**Computed densities of states near the Fermi level for crystals of space group Pm**

The following table contains calculated values of the densities of states near the Fermi level for 11 crystals of space group Pm. The calculations were performed in GPAW 26.7.0 with SCAN. The geometries were taken from an earlier relaxation with r2SCAN. Unlike the other columns, the mean atomic mass derives from the chemical formula alone.

| crystal | mean atomic mass (u) | DOS within 0.2 eV of the Fermi level (states/eV per atom) |
|---|---|---|
| NiPtIr2Si4 | 93.8 | 0.213 |
| Ni3IrSi3Ge | 65.6 | 0.255 |
| NiPd2PtSi4 | 72.4 | 0.261 |
| Ni3PtSi3Ge | 66.0 | 0.278 |
| Ni3PdSi3Ge | 54.9 | 0.287 |
| In2Ag2Au3Sb3 | 140.2 | 0.317 |
| TaNb3Si3Ge | 77.1 | 0.370 |
| In2Ag2Au3Sn3 | 139.2 | 0.382 |
| HfPt3Si4 | 109.5 | 0.447 |
| Ti3PtSi4 | 56.4 | 0.552 |
| ZrNbNi2 | 75.4 | 0.951 |

Within this set of crystals, the density of states near the Fermi level shows no evident dependence on the mean atomic mass. At 0.951 states/eV per atom, the density of states near the Fermi level of ZrNbNi2 is the highest in this set. That of NiPtIr2Si4, at 0.213 states/eV per atom, is the lowest.